### Outward shift of the neighbours, defect formation energy and maximum shift of a host atom of point defects in crystals that contain nitrogen: calculated values

Calculated values of the outward shift of the neighbours, defect formation energy and maximum shift of a host atom are reported here for 7 point defects in crystals that contain nitrogen. All calculations were carried out in VASP at the PBEsol level.

```
crystal    crystal structure                                                    defect  mean outward shift of neighbours (Å)  defect formation energy (eV)  max. shift of a host atom (Å)
Ga2AsN                   R3m                Ga vacancy (4-fold site), cell of 27 atoms                                  0.11                          0.48                          0.474
Si3Ge3N8                R-3m       N vacancy (next to 2 Ge and 2 Si), cell of 27 atoms                                 −0.02                          3.29                          0.182
Y2Sc2AlN5                R3m                Sc vacancy (site 1 of 2), cell of 29 atoms                                  0.16                          9.93                          0.166
TaWMoN3               Pmn2_1  N vacancy (next to 2 Mo, 3 Ta and 1 W), cell of 23 atoms                                 −0.01                          2.08                          0.089
Hf2NbMoN4              P-6m2                       Mo-on-Hf antisite, cell of 32 atoms                                 −0.02                          2.16                          0.065
Al5InN6                 P3m1                 N vacancy (site 1 of 6), cell of 47 atoms                                 −0.01                          5.61                          0.060
HfNbCN                   R3m                       Nb-on-Hf antisite, cell of 28 atoms                                 −0.01                          1.18                          0.030
```

For the Sc vacancy in Y2Sc2AlN5 a defect formation energy of 9.93 eV was obtained, the highest in the set, and for the Ga vacancy in Ga2AsN one of 0.48 eV, the lowest. In this set, the maximum shift of a host atom and the defect formation energy appear to be unrelated.

Neutral defects are considered throughout, with energies referred to the pure elements as the source and sink of the exchanged atoms.